### Density of states near the Fermi level, formation energy and mean nearest-neighbour distance of crystals that contain platinum, calculated values

Listed in this table are 13 crystals that contain platinum, together with their density of states near the Fermi level, formation energy and mean nearest-neighbour distance. All values were calculated with r2SCAN using VASP.

| crystal | structure | DOS within 0.2 eV of the Fermi level (states/eV per atom) | formation energy (eV/atom) | mean nearest-neighbour distance (Å) |
|---|---|---|---|---|
| AgAu2Pt3 | C2 | 0.62 | 0.0165 | 2.79 |
| NbPt2Mo | Pmm2 | 0.48 | −0.5379 | 2.76 |
| Al6CuPt | P-6m2 | 0.37 | −0.2388 | 2.49 |
| PtSeS | I2_12_12_1 | 0.65 | 0.1064 | 2.33 |
| TiPtRu2Si4 | Pm | 0.20 | −0.6233 | 2.43 |
| LiPt | P2_13 | 0.56 | −0.4086 | 2.41 |
| BePt2Si | Heusler | 0.40 | −0.4631 | 2.55 |
| Zr2NiPtSi4 | Pm | 0.51 | −0.4893 | 2.50 |
| PtIr | CsCl type | 1.45 | 0.4158 | 2.70 |
| Al4NiCuPt2 | Cmmm | 0.28 | −0.7446 | 2.55 |
| Hf2NiPtSi4 | Pm | 0.26 | −0.5875 | 2.50 |
| NiPt | CsCl type | 1.52 | −0.0075 | 2.56 |
| LaPtGe | I4_1md | 0.56 | −1.2224 | 2.75 |

At the upper end of the range in density of states near the Fermi level stands NiPt, with 1.52 states/eV per atom. At the lower end stands TiPtRu2Si4, with 0.20 states/eV per atom. Taken as a whole, the table shows a higher density of states near the Fermi level for crystals whose formation energy is higher. The tendency does not hold for Al6CuPt and LaPtGe. With a formation energy of −0.2388 eV/atom, Al6CuPt lies above LaPtGe at −1.2224 eV/atom, yet the density of states near the Fermi level of Al6CuPt is lower, with 0.37 states/eV per atom against 0.56 states/eV per atom. A mean density of states near the Fermi level of 0.34 states/eV per atom is found for the 4 crystals that contain silicon, and one of 0.72 states/eV per atom for all other crystals in the table.